# Calculated outward shift of the neighbours and maximum shift of a host atom for point defects in crystals that contain tungsten

For each of 11 point defects in crystals that contain tungsten, the outward shift of the neighbours and maximum shift of a host atom were calculated with SevenNet-0, using SevenNet, and are entered in the table.

| crystal | crystal structure | defect | mean outward shift of neighbours (Å) | max. shift of a host atom (Å) |
|---|---|---|---|---|
| TiIr2WO8 | Immm | O vacancy (next to 1 Ir, 1 Ti and 1 W), cell of 23 atoms | -0.208 | 0.6 |
| NbIr2WO8 | Cmmm | Ir vacancy, cell of 23 atoms | 0.217 | 0.3 |
| W5Mo2C7 | Cm | W vacancy (site 4 of 5), cell of 41 atoms | 0.049 | 0.1 |
| Ti3W3C5 | Cm | C vacancy (site 2 of 3), cell of 32 atoms | 0.048 | 0.1 |
| WMoN2 | P3m1 | Mo vacancy (site 1 of 2), cell of 31 atoms | -0.039 | 0.2 |
| WO3 | Cmmm | W vacancy, +0.75% biaxial strain in the (110) plane, cell of 31 atoms | -0.028 | 0.2 |
| ReWO6 | P4/mmm | O vacancy (next to 1 Re and 1 W), cell of 31 atoms | 0.086 | 0.3 |
| NbWC2 | P-6m2 | Nb vacancy, cell of 31 atoms | 0.025 | 0.4 |
| WSiGe2O8 | Immm | Si-on-Ge antisite, cell of 24 atoms | -0.066 | 0.1 |
| TaWN2 | P-6m2 | W-on-Ta antisite, −1.2% biaxial strain in the (0001) plane, cell of 36 atoms | 0.029 | 0.0 |
| Ta3WC2 | P3m1 | C vacancy (next to 6 Ta), cell of 23 atoms | -0.011 | 0.0 |

The largest outward shift of the neighbours in the table is that of the Ir vacancy in NbIr2WO8 (0.217 Å), the smallest that of the O vacancy in TiIr2WO8 (-0.208 Å). Sorting by outward shift of the neighbours does not put the maximum shift of a host atom in any recognisable order.